## Films with (11-20) faces and their ionisation energy, band gap and electron affinity

Below, 10 films with (11-20) faces are compared by their ionisation energy, band gap and electron affinity. Every entry is a calculated result, obtained with PBE in Quantum ESPRESSO. Before these calculations, all structures were relaxed with PBEsol.

```
crystal              crystal structure                    film  ionisation energy (eV)  band gap (eV)  electron affinity (eV)
BN(11-20)                     wurtzite                   7.6 Å                   6.631            4.0                    2.64
LiTaO3(11-20)                      R3c                  10.3 Å                   6.793            3.6                    3.23
CsK3Tl2Br6(11-20)                    –  7 Å, Tl at the surface                   5.656            3.4                    2.25
Na2HCl(11-20)                        –  7 Å, Cl at the surface                   4.828            3.3                    1.50
LaYO3(11-20)                      P3m1                   3.8 Å                   4.369            2.9                    1.52
MgZnO2(11-20)                        –  8 Å, Zn at the surface                   5.478            2.0                    3.49
Mg5Zn3Hg2O10(11-20)                  –  8 Å, Hg at the surface                   4.923            1.7                    3.19
CdPbSeS(11-20)                     R3m                   6.0 Å                   4.960            1.5                    3.50
CuCl(11-20)                   wurtzite                   7.4 Å                   5.295            1.4                    3.89
InSb(11-20)                   wurtzite                   9.2 Å                   4.749            1.0                    3.70
```

The band gap ranges from 1.0 eV for InSb(11-20) to 4.0 eV for BN(11-20). In general, the electron affinity falls as the band gap rises, though not in every case. The tendency does not hold for BN(11-20) and Na2HCl(11-20). Of the two, BN(11-20) has the larger band gap, at 4.0 eV compared with 3.3 eV. Its electron affinity, however, is larger: 2.64 eV compared with 1.50 eV.